# Films that contain indium: band gap, ionisation energy and electron affinity

Below you'll find 9 films that contain indium with their band gap, ionisation energy and electron affinity. These are calculated values. The method was PBE+D3(BJ), run in CP2K 2026.2. Before these calculations, the structures were relaxed with PBEsol.

```json
[
  {"crystal": "AlInO3(100)", "crystal structure": "C2/m", "film": "6.3 Å", "band gap (eV)": 2.61, "ionisation energy (eV)": 6.8, "electron affinity (eV)": 4.188},
  {"crystal": "InGaZnO4(11-20)", "crystal structure": "R3m", "film": "5.0 Å", "band gap (eV)": 1.15, "ionisation energy (eV)": 5.8, "electron affinity (eV)": 4.678},
  {"crystal": "In2AsN(11-20)", "crystal structure": "P3m1", "film": "3.9 Å", "band gap (eV)": 1.39, "ionisation energy (eV)": 5.1, "electron affinity (eV)": 3.692},
  {"crystal": "In2SbP(11-20)", "crystal structure": "R3m", "film": "8.8 Å", "band gap (eV)": 0.96, "ionisation energy (eV)": 4.8, "electron affinity (eV)": 3.865},
  {"crystal": "InCuSe2(11-20)", "crystal structure": "P3m1", "film": "4.1 Å", "band gap (eV)": 1.02, "ionisation energy (eV)": 5.0, "electron affinity (eV)": 4.018},
  {"crystal": "GaInO3(0001)", "crystal structure": "R-3", "film": "4.7 Å", "band gap (eV)": 1.40, "ionisation energy (eV)": 5.3, "electron affinity (eV)": 3.944},
  {"crystal": "In2Si2O7(110)", "crystal structure": "C2/m", "film": "5.2 Å", "band gap (eV)": 2.06, "ionisation energy (eV)": 7.4, "electron affinity (eV)": 5.322},
  {"crystal": "In5As2P3(100)", "crystal structure": "I-4m2", "film": "8.4 Å", "band gap (eV)": 1.11, "ionisation energy (eV)": 5.1, "electron affinity (eV)": 4.015},
  {"crystal": "In2PN(11-20)", "crystal structure": "P3m1", "film": "7.6 Å", "band gap (eV)": 0.69, "ionisation energy (eV)": 5.2, "electron affinity (eV)": 4.555}
]
```

For band gap, AlInO3(100) is at the top with 2.61 eV. In2PN(11-20) is at the bottom with 0.69 eV. Crystals with a larger band gap mostly have a higher ionisation energy as well. It is a tendency, not a strict rule. Against this, InCuSe2(11-20) has a larger band gap than In2PN(11-20) (1.02 eV against 0.69 eV). Its ionisation energy, 5.0 eV, is lower than that of In2PN(11-20), 5.2 eV. For the 4 crystals that contain oxygen, I get a mean band gap of 1.80 eV. The remaining ones give 1.03 eV.